Calculated elastic constant C12, mean nearest-neighbour distance and Young's modulus of crystals of three elements

For 9 crystals of three elements I have computed the elastic constant C12, mean nearest-neighbour distance and Young's modulus with r2SCAN, using GPAW 26.7.0. The results are collected in the table below. Note that only the mean atomic mass is not calculated here: it is determined by the formula.

| crystal | structure | C12 (GPa) | mean atomic mass (u) | mean nearest-neighbour distance (Å) | Young's modulus (GPa) |
|---|---|---|---|---|---|
| LiZnP | half-Heusler | 34 | 34.4 | 2.470 | 134 |
| GaBP2 | P-4m2 | 37 | 35.6 | 2.120 | 208 |
| LiMgSb | half-Heusler | 37 | 51.0 | 2.745 | 53 |
| LiGa2Ni | Heusler | 95 | 51.3 | 2.532 | 143 |
| Li2CuPb | F-43m | 41 | 71.2 | 2.772 | 73 |
| MnNi2Sb | Heusler | 147 | 73.5 | 2.612 | 79 |
| LiGa2Au | Heusler | 80 | 85.8 | 2.740 | 38 |
| ScPtSb | half-Heusler | 89 | 120.6 | 2.752 | 153 |
| HfPtSi | half-Heusler | 136 | 133.9 | 2.631 | 191 |

A higher mean atomic mass goes, in most cases, with a higher elastic constant C12. Consider LiGa2Au and LiGa2Ni. The mean atomic mass is 85.8 u for LiGa2Au and 51.3 u for LiGa2Ni, so LiGa2Au has the higher mean atomic mass. Its elastic constant C12, however, is lower: 80 GPa, as against 95 GPa. The highest elastic constant C12 in the table belongs to MnNi2Sb and the lowest to LiZnP.